# Density and volume per atom for a set of crystals of two elements

Calculations with RPBE+D3, carried out in GPAW, provide the density and volume per atom of the 14 crystals of two elements listed in the table below. The column for the mean atomic mass is derived from the formula of each crystal rather than from the calculations.

```
crystal,structure,density (g/cm³),volume per atom (Å³),mean atomic mass (u)
PtSe2,CdI2 type,9.78,20.0,117.7
SiC,wurtzite,3.16,10.5,20.0
TiO2,P4_2/mnm,4.13,10.7,26.6
GaP,wurtzite,3.96,21.1,50.3
TaS2,CdI2 type,6.98,19.4,81.7
SiC,P6_3mc,3.17,10.5,20.0
FePt,P4/mmm,14.88,14.0,125.5
TiSe2,CdI2 type,5.20,21.9,68.6
GaN,wurtzite,5.75,12.1,41.9
MoSe2,P6_3/mmc,6.77,20.8,84.6
ZnO,wurtzite,5.39,12.5,40.7
CdSe,wurtzite,5.47,29.1,95.7
MoTe2,P6_3/mmc,7.60,25.6,117.0
GaAs,wurtzite,5.07,23.7,72.3
```

As one element is replaced by its heavier group neighbours (GaN 12.1 Å³, GaP 21.1 Å³, GaAs 23.7 Å³), the volume per atom grows steadily. On the whole, the volume per atom is larger where the mean atomic mass is higher. Compared with GaAs, FePt has the higher mean atomic mass (125.5 u against 72.3 u) and nevertheless the smaller volume per atom (14.0 Å³ against 23.7 Å³), contrary to the tendency. A further exception is found for PtSe2 and TiSe2. Although PtSe2 has the higher mean atomic mass (117.7 u against 68.6 u), its volume per atom of 20.0 Å³ is smaller than that of TiSe2, which is 21.9 Å³. Averaged over the 4 crystals that contain selenium, the volume per atom is 22.9 Å³. For the others, the mean is 16.0 Å³.